## Calculated minimum direct gap and ionisation energy for films with (100) faces

Listed below are minimum direct gap and ionisation energy of 14 films with (100) faces. All values were calculated with PBE using CP2K. The structures used here had been relaxed with PBEsol.

| crystal | crystal structure | film | minimum direct gap (eV) | ionisation energy (eV) |
|---|---|---|---|---|
| Sc3Al2N5(100) | C2/m | 13.2 Å | 0.981 | 4.042 |
| Sn2Pb3Te4Se(100) | I4mm | 4.5 Å | 1.029 | 4.617 |
| SiGe2Sn(100) | Pmn2_1 | 6.2 Å, H-capped | 1.401 | 4.683 |
| Hg5TeSe2S2(100) | Imm2 | 8.7 Å | 0.475 | 5.103 |
| Sr2HfTiO6(100) | I4/m | 5.6 Å | 3.643 | 5.332 |
| GaAl3N4(100) | Pmn2_1 | 4.7 Å | 1.853 | 5.444 |
| Zn2TeSe(100) | Pmn2_1 | 6.2 Å | 2.283 | 5.524 |
| CsTlP2S6(100) | Imm2 | 10.6 Å | 1.582 | 5.526 |
| KLaTi2O6(100) | I-42m | 10.9 Å | 2.408 | 6.125 |
| LiCuS2(100) | Pnnm | 5.8 Å | 1.275 | 6.480 |
| AlInO3(100) | C2/m | 12.6 Å | 2.638 | 6.699 |
| HfTiO4(100) | P-42_1m | 7.1 Å | 2.603 | 7.619 |
| TiO2(100) | Pbcn | 9.1 Å | 2.404 | 7.746 |
| SiO2(100) | rutile | 8.4 Å | 4.700 | 9.014 |

As a rule, though not in every case, the crystals with a larger minimum direct gap also have a higher ionisation energy. Sr2HfTiO6(100) and LiCuS2(100) go against this tendency. The minimum direct gap of Sr2HfTiO6(100) is 3.643 eV and that of LiCuS2(100) is 1.275 eV, but the ionisation energy of Sr2HfTiO6(100), 5.332 eV, is lower than that of LiCuS2(100), 6.480 eV. Mean minimum direct gap: 3.066 eV for the 6 crystals that contain oxygen, 1.360 eV for the others. Of all entries, SiO2(100) has the largest minimum direct gap (4.700 eV) and Hg5TeSe2S2(100) the smallest (0.475 eV).